Distance to the site's neighbours and change in volume per atom of point defects in crystals that contain tellurium

The table lists the distance to the site's neighbours and change in volume per atom of 9 point defects in crystals that contain tellurium. All values were calculated with PBE+D3(BJ) in GPAW.

```
crystal      crystal structure                                                                defect  mean distance to neighbours (Å)  change in volume (%)
TiPd4Te6Se4               P3m1                                                               16.7% I                             2.86                 1.800
GaInTeSe                 P-6m2  Sn-doped, −0.5% biaxial strain in the (0001) plane, cell of 32 atoms                             2.73                 0.601
GaSbTeSe2                  R3m                                            Pb-doped, cell of 35 atoms                             3.02                 0.498
Ga4TeSe3                  P3m1                                            Sb-doped, cell of 48 atoms                             2.60                 0.286
Mo2TeSe2S                 P3m1                                            As-doped, cell of 24 atoms                             2.52                 0.138
Ga2TeSe                   P3m1                                                                25% As                             2.46                −1.085
Ga8Te3Se4S                P3m1                                            Zn-doped, cell of 48 atoms                             2.44                −1.121
NbMoTe2Se2               P-6m2                                            As-doped, cell of 24 atoms                             2.61                −1.618
Ga3InTe2S2                P3m1                                            As-doped, cell of 32 atoms                             2.45                −2.149
```

Where the distance to the site's neighbours was larger, the change in volume per atom was mostly larger too. As-doped NbMoTe2Se2 and As-doped Mo2TeSe2S did not fit this. The distance to the site's neighbours of As-doped NbMoTe2Se2 was larger (2.61 Å against 2.52 Å), but its change in volume per atom, −1.618 %, was smaller than the 0.138 % of As-doped Mo2TeSe2S. Although Sb-doped Ga4TeSe3 and As-doped NbMoTe2Se2 were close in distance to the site's neighbours, at 2.60 Å and 2.61 Å, their changes in volume per atom of 0.286 % and −1.618 % were clearly apart.